For 10 films with (11-20) faces, the band gap, electron affinity, ionisation energy and mean nearest-neighbour distance were calculated with LDA in GPAW and are given in the table.

```json
[
  {"crystal": "GaInSb2(11-20)", "crystal structure": "P3m1", "film": "8.8 Å", "band gap (eV)": 0.91, "electron affinity (eV)": 4.1, "ionisation energy (eV)": 4.97, "mean nearest-neighbour distance (Å)": 2.65},
  {"crystal": "AlAs(11-20)", "crystal structure": "wurtzite", "film": "18.0 Å", "band gap (eV)": 1.41, "electron affinity (eV)": 4.1, "ionisation energy (eV)": 5.48, "mean nearest-neighbour distance (Å)": 2.42},
  {"crystal": "NaLuS2(11-20)", "crystal structure": "R-3m", "film": "3.8 Å", "band gap (eV)": 2.94, "electron affinity (eV)": 3.0, "ionisation energy (eV)": 5.94, "mean nearest-neighbour distance (Å)": 2.54},
  {"crystal": "NaLaO2(11-20)", "crystal structure": "R-3m", "film": "7.2 Å", "band gap (eV)": 2.45, "electron affinity (eV)": 1.5, "ionisation energy (eV)": 3.96, "mean nearest-neighbour distance (Å)": 2.25},
  {"crystal": "InAgAsI(11-20)", "crystal structure": "R3m", "film": "4.3 Å", "band gap (eV)": 1.73, "electron affinity (eV)": 3.8, "ionisation energy (eV)": 5.49, "mean nearest-neighbour distance (Å)": 2.54},
  {"crystal": "KScO2(11-20)", "crystal structure": "R-3m", "film": "4.8 Å", "band gap (eV)": 2.31, "electron affinity (eV)": 1.7, "ionisation energy (eV)": 3.99, "mean nearest-neighbour distance (Å)": 2.17},
  {"crystal": "LiBSe2(11-20)", "crystal structure": "P3m1", "film": "7.0 Å", "band gap (eV)": 1.28, "electron affinity (eV)": 3.6, "ionisation energy (eV)": 4.93, "mean nearest-neighbour distance (Å)": 2.06},
  {"crystal": "InAs(11-20)", "crystal structure": "wurtzite", "film": "8.5 Å", "band gap (eV)": 1.06, "electron affinity (eV)": 4.2, "ionisation energy (eV)": 5.28, "mean nearest-neighbour distance (Å)": 2.58},
  {"crystal": "CdHgTeS(11-20)", "crystal structure": "P3m1", "film": "8.7 Å", "band gap (eV)": 1.06, "electron affinity (eV)": 4.6, "ionisation energy (eV)": 5.63, "mean nearest-neighbour distance (Å)": 2.53},
  {"crystal": "Al2PN(11-20)", "crystal structure": "P3m1", "film": "5.2 Å", "band gap (eV)": 1.36, "electron affinity (eV)": 4.2, "ionisation energy (eV)": 5.53, "mean nearest-neighbour distance (Å)": 1.95}
]
```

Among the crystals listed, the electron affinity is largest for CdHgTeS(11-20) at 4.6 eV and smallest for NaLaO2(11-20) at 1.5 eV. A tendency is seen for the electron affinity to be smaller in crystals whose band gap is larger. An exception is AlAs(11-20): its band gap is larger than that of LiBSe2(11-20) (1.41 eV against 1.28 eV), yet its electron affinity is larger (4.1 eV against 3.6 eV).